Table of surface energy, electron affinity, band gap and ionisation energy: films that contain germanium

This table holds the surface energy, electron affinity, band gap and ionisation energy of 6 films that contain germanium. All values were computed in VASP at the r2SCAN level.

```
crystal          crystal structure    film  surface energy (J/m²)  electron affinity (eV)  band gap (eV)  ionisation energy (eV)
CsGeCl3(11-20)                 R3m  11.6 Å                  0.080                     2.8          3.138                   5.908
SiGeSnN4(010)               P2_1/m   6.3 Å                  1.977                     5.1          0.995                   6.123
Al2SiGeO7(010)                  Cm  11.8 Å                  1.907                     3.8          3.626                   7.384
Ag2HgGeSe4(100)              I-42m   8.8 Å                  0.443                     5.2          0.655                   5.824
ZrGeO4(101)                 I4_1/a   8.8 Å                  1.718                     2.5          3.897                   6.359
BaLi2GeS4(100)               I-42m  13.4 Å                  0.499                     3.7          2.609                   6.351
```

The band gap and the ionisation energy tend to go together. A larger band gap usually comes with a higher ionisation energy. One case against the tendency: CsGeCl3(11-20) has a band gap of 3.138 eV and SiGeSnN4(010) one of 0.995 eV, but the ionisation energy of CsGeCl3(11-20) (5.908 eV) is lower than that of SiGeSnN4(010) (6.123 eV). The ionisation energy is highest for Al2SiGeO7(010) (7.384 eV) and lowest for Ag2HgGeSe4(100) (5.824 eV).